For each of 8 crystals of two elements, the table gives formation energy, Grüneisen parameter and Young's modulus. The values come from calculations with PET-OMAD-S, carried out in UPET.

```
crystal	structure	formation energy (eV/atom)	Grüneisen parameter at 300 K	Young's modulus (GPa)
SrCa3	Cu3Au type	0.0114	1.140	20
SiSn	P3m1	0.1406	0.523	72
YGa	Cmcm	-0.6971	1.540	95
TaAs2	C2/m	-0.5211	1.239	209
NbAs	WC type	-0.7406	1.677	219
Pd3Ru	Cu3Au type	0.2213	2.726	259
TaPt	P4/mmm	-0.6589	2.153	310
NbN	WC type	-1.3511	1.654	463
```

Across the table, the Grüneisen parameter ranges from 0.523 for SiSn to 2.726 for Pd3Ru. The table shows a tendency for the Young's modulus to be higher in crystals whose Grüneisen parameter is larger. Against the trend, Pd3Ru, although its Grüneisen parameter (2.726) is larger than that of NbN (1.654), has a Young's modulus of 259 GPa, which is lower than the 463 GPa of NbN. NbAs and NbN have nearly the same Grüneisen parameter (1.677 and 1.654), but their Young's modulus differs clearly: 219 GPa and 463 GPa.